## Table of longitudinal speed of sound and lattice parameter b for crystals of space group Pm that contain boron

Below are 8 crystals of space group Pm that contain boron. Their longitudinal speed of sound and lattice parameter b were computed at the SevenNet-l3i5 level with SevenNet.

```json
[
  {"crystal": "CrFeCoMo3B4", "longitudinal speed of sound (km/s)": 7.378, "b (Å)": 3.1819},
  {"crystal": "NdCoNi2B4", "longitudinal speed of sound (km/s)": 6.136, "b (Å)": 3.1462},
  {"crystal": "Cr3FeCoMoB4", "longitudinal speed of sound (km/s)": 7.945, "b (Å)": 3.0818},
  {"crystal": "CoNi2RuB4", "longitudinal speed of sound (km/s)": 6.889, "b (Å)": 3.0588},
  {"crystal": "MnCoNi2B4", "longitudinal speed of sound (km/s)": 7.560, "b (Å)": 3.0078},
  {"crystal": "MnW3B8", "longitudinal speed of sound (km/s)": 6.734, "b (Å)": 3.0011},
  {"crystal": "FeCoNi2B4", "longitudinal speed of sound (km/s)": 7.253, "b (Å)": 2.9877},
  {"crystal": "CrCoNi2B4", "longitudinal speed of sound (km/s)": 7.394, "b (Å)": 2.9576}
]
```

We look for a trend between the longitudinal speed of sound and the lattice parameter b. This table shows none. Look at the column for the lattice parameter b. Its largest entry, 3.1819 Å, is that of CrFeCoMo3B4. Its smallest entry, 2.9576 Å, is that of CrCoNi2B4.